## Table of Fermi velocity and density of states at the Fermi level: crystals of two elements

PBE calculations in FLEUR MaX-R8.1 gave the Fermi velocity and density of states at the Fermi level listed here for 9 crystals of two elements. Structures: relaxed with PBEsol before these calculations. The mean atomic mass follows directly from the formula.

\begin{tabular}{lrrrr}
\hline
crystal & structure & mean Fermi velocity (×10⁵ m/s) & DOS at the Fermi level (states/eV per atom) & mean atomic mass (u) \\
\hline
ZrTa & Cmmm & 4.18 & 1.70 & 136.09 \\
LuSe & wurtzite & 2.52 & 1.42 & 126.97 \\
VCo2 & CdI2 type & 2.67 & 1.36 & 56.27 \\
VCr2 & CdI2 type & 3.63 & 1.07 & 51.64 \\
LuSe & NiAs type & 4.32 & 0.72 & 126.97 \\
LuSe & zinc blende & 6.01 & 0.51 & 126.97 \\
YGe2 & P6/mmm & 7.20 & 0.46 & 78.06 \\
CaGa2 & P6/mmm & 7.32 & 0.42 & 59.84 \\
Al3Cu & I4/mmm & 12.72 & 0.34 & 36.12 \\
\hline
\end{tabular}

At the extremes of density of states at the Fermi level stand ZrTa with 1.70 states/eV per atom and Al3Cu with 0.34 states/eV per atom. Broadly, density of states at the Fermi level and Fermi velocity run opposite, so a higher density of states at the Fermi level usually means a lower Fermi velocity. ZrTa goes against this: its density of states at the Fermi level is higher than that of VCo2 (1.70 states/eV per atom against 1.36 states/eV per atom), yet its Fermi velocity is higher (4.18 ×10⁵ m/s against 2.67 ×10⁵ m/s).